I ran PBEsol calculations in VASP for 13 point defects in crystals that contain sulfur. The table gives their distance to the site's neighbours and change in volume per atom.

| crystal | crystal structure | defect | mean distance to neighbours (Å) | change in volume (%) |
|---|---|---|---|---|
| SrLa2Se2S2 | Cc | 25% P | 3.14 | 0.459 |
| BaAg2S2 | P-3m1 | 25% K | 3.11 | −1.003 |
| Zn3CdSeS3 | R3m | Sb-doped, cell of 32 atoms | 2.73 | 1.276 |
| Mg2ZnCdS4 | Pm | Sb-doped, cell of 32 atoms | 2.71 | 2.409 |
| PtSnTe2S2 | Cm | As-doped, cell of 24 atoms | 2.64 | −1.990 |
| ReSnTe2S2 | Imm2 | 25% As | 2.59 | 0.787 |
| ZnHgSeS | Cm | 12.5% Au, −3% biaxial strain in the (10-10) plane | 2.51 | 0.667 |
| BaTaS3 | P6_3/mmc | 16.7% Nb | 2.49 | −0.040 |
| AlAgS2 | P3m1 | 5.56% P | 2.47 | 0.391 |
| ZnS | R3m | 20% Ga | 2.36 | 4.057 |
| Zn3SeS2 | Imm2 | Al-doped, cell of 30 atoms | 2.35 | 1.835 |
| Cu2ZnSnS4 | I-4 | Rh-doped, cell of 32 atoms | 2.27 | −0.345 |
| CuInS2 | I-42d | 12.5% Si | 2.20 | −1.388 |

The distance to the site's neighbours ranges from 2.20 Å for CuInS2 with 12.5% Si to 3.14 Å for SrLa2Se2S2 with 25% P. I see no clear relation between change in volume per atom and distance to the site's neighbours in this table.